# Calculated gap between filled and empty levels, maximum shift of a host atom and defect formation energy of point defects in crystals that contain zinc

For 11 point defects in crystals that contain zinc, the gap between filled and empty levels, maximum shift of a host atom and defect formation energy were calculated with r2SCAN using the unnamed code, and the results are given below.

```
crystal     crystal structure                                                                                        defect  gap between filled and empty levels (eV)  max. shift of a host atom (Å)  defect formation energy (eV)
Zn3TeO6                    R3                                                    Zn vacancy (site 1 of 3), cell of 39 atoms                                       0.1                          0.244                           6.2
MgZn4O5                   R3m                                                     O vacancy (site 4 of 5), cell of 29 atoms                                       1.7                          0.273                           4.1
Zn4SeS3                  Amm2                                                                  Se vacancy, cell of 47 atoms                                       2.3                          0.695                           3.6
ZnN6                       C2                                                             Ag interstitial, cell of 29 atoms                                       0.6                          0.520                           2.8
Zn2CdHgS4                  Cm  S vacancy (next to 3 Cd and 1 Zn), +1% biaxial strain in the (10-10) plane, cell of 31 atoms                                       1.5                          0.499                           2.8
Zn5Te3S2                  R3m                                                              H interstitial, cell of 31 atoms                                       0.0                          0.617                           1.7
MgZn2Cd3O6               P3m1                                                              O interstitial, cell of 37 atoms                                       0.6                          0.585                           1.0
Mg2ZnCdO4                  Cm                                             Cd-on-Zn antisite (site 2 of 2), cell of 32 atoms                                       1.9                          0.104                           0.8
InGaZnO4                  R3m                                                              F interstitial, cell of 29 atoms                                       0.0                          0.208                           0.3
Zn4CdTeSe4                R3m                                                             Li interstitial, cell of 31 atoms                                       0.0                          0.215                           0.2
Mg2Zn3S5                  R3m                                             Mg-on-Zn antisite (site 3 of 3), cell of 30 atoms                                       3.1                          0.083                          -1.3
```

The mean gap between filled and empty levels is 0.0 eV for the 3 crystals that contain tellurium and 1.5 eV for the others. No clear connection between the maximum shift of a host atom and the gap between filled and empty levels appears in these data.

Defect energies are for neutral defects, with atoms exchanged with the pure elements.